For each of 6 point defects in crystals that contain palladium, the following table gives the substitution energy, maximum atomic spin moment and density of states near the Fermi level as calculated with PBEsol in VASP 6.6.1.

| crystal | crystal structure | defect | substitution energy (eV) | max. spin moment of an atom (μB) | DOS within 0.4 eV of the Fermi level (states/eV per atom) |
|---|---|---|---|---|---|
| Co5Pd | R32 | Fe-doped, cell of 24 atoms | 0.04 | 2.56 | 0.957 |
| Fe6PdPt | P4/mmm | Ni-doped, cell of 32 atoms | -0.41 | 2.67 | 1.089 |
| Fe3NiPdPt | Amm2 | Co-doped, cell of 36 atoms | 0.13 | 2.85 | 0.761 |
| FePd | R-3m | Co-doped, cell of 32 atoms | 0.00 | 2.86 | 0.936 |
| MnPd | CsCl type | Ni-doped, cell of 32 atoms | 0.55 | 3.76 | 0.654 |
| MnPd2 | Pnma | Co-doped, cell of 24 atoms | 1.07 | 3.77 | 0.723 |

There is a general tendency for the density of states near the Fermi level to be lower where the substitution energy is higher. This does not hold for Fe-doped Co5Pd compared with Co-doped FePd. With a higher substitution energy, 0.04 eV versus 0.00 eV, Fe-doped Co5Pd nonetheless has a higher density of states near the Fermi level, 0.957 states/eV per atom versus 0.936 states/eV per atom. Splitting the table into the 3 crystals that contain iron and the rest gives mean values of substitution energy of -0.09 eV and 0.55 eV, respectively.